Computed effective hole masses of crystals of space group Cmmm that contain oxygen

The table below lists the effective hole masses of 15 crystals of space group Cmmm that contain oxygen, calculated with r2SCAN in GPAW. The mean atomic mass needs no calculation of this kind, since it follows from the formula of each crystal.

```json
[
  {"crystal": "TiGeO4", "mean atomic mass (u)": 31, "hole mass (mₑ)": 1.7},
  {"crystal": "Si3SnO8", "mean atomic mass (u)": 28, "hole mass (mₑ)": 1.4},
  {"crystal": "HfGeO4", "mean atomic mass (u)": 53, "hole mass (mₑ)": 1.7},
  {"crystal": "BaTi3Pb2O9", "mean atomic mass (u)": 56, "hole mass (mₑ)": 0.6},
  {"crystal": "W2MoO9", "mean atomic mass (u)": 51, "hole mass (mₑ)": 1.9},
  {"crystal": "Ta2O5", "mean atomic mass (u)": 63, "hole mass (mₑ)": 2.1},
  {"crystal": "ZrGeO4", "mean atomic mass (u)": 38, "hole mass (mₑ)": 1.7},
  {"crystal": "ScNbO4", "mean atomic mass (u)": 34, "hole mass (mₑ)": 2.1},
  {"crystal": "Y3NbO7", "mean atomic mass (u)": 43, "hole mass (mₑ)": 1.5},
  {"crystal": "HfTi3O8", "mean atomic mass (u)": 38, "hole mass (mₑ)": 2.3},
  {"crystal": "ZrHf2TiO8", "mean atomic mass (u)": 52, "hole mass (mₑ)": 2.1},
  {"crystal": "SiGeSn2O8", "mean atomic mass (u)": 39, "hole mass (mₑ)": 1.4},
  {"crystal": "MgZn4CdO6", "mean atomic mass (u)": 41, "hole mass (mₑ)": 0.7},
  {"crystal": "Hf2SiGeO8", "mean atomic mass (u)": 49, "hole mass (mₑ)": 1.7},
  {"crystal": "SiGe3O8", "mean atomic mass (u)": 31, "hole mass (mₑ)": 1.3}
]
```

Of all the crystals here, HfTi3O8 has the largest effective hole mass (2.3 mₑ), while BaTi3Pb2O9 has the smallest (0.6 mₑ). In this table, the mean atomic mass and the effective hole mass are not related in any clear way. Taking the 4 crystals that contain hafnium on their own, their effective hole mass averages 1.9 mₑ, against 1.5 mₑ for the rest.